For 10 chlorine-doped crystals that contain selenium we list here the density of states near the Fermi level and distance to the site's neighbours, which were obtained from calculations with PBEsol, carried out in VASP 6.6.1.

```
crystal     crystal structure                      defect  DOS within 0.4 eV of the Fermi level (states/eV per atom)  mean distance to neighbours (Å)
TlNi2Se2               I4/mmm  Cl-doped, cell of 25 atoms                                                       0.69                           3.0808
In2Fe2SeC                P4mm  Cl-doped, cell of 24 atoms                                                       0.61                           2.2262
Cu2SeBr                   R3m  Cl-doped, cell of 28 atoms                                                       0.51                           2.3570
NiTeSe                   P3m1  Cl-doped, cell of 27 atoms                                                       0.50                           2.4004
In2TeSe                  R-3m  Cl-doped, cell of 28 atoms                                                       0.47                           3.0589
TiWBSe                  P-6m2  Cl-doped, cell of 32 atoms                                                       0.43                           2.7950
MgCr5Se8                F-43m  Cl-doped, cell of 28 atoms                                                       0.29                           2.5372
Zr2As3Se                 P4mm  Cl-doped, cell of 24 atoms                                                       0.28                           2.8687
CdSn2Te2Se               P3m1  Cl-doped, cell of 24 atoms                                                       0.22                           3.0277
InAgSe2                  P3m1  Cl-doped, cell of 36 atoms                                                       0.19                           2.7064
```

In this table the distance to the site's neighbours does not follow the density of states near the Fermi level in any evident manner.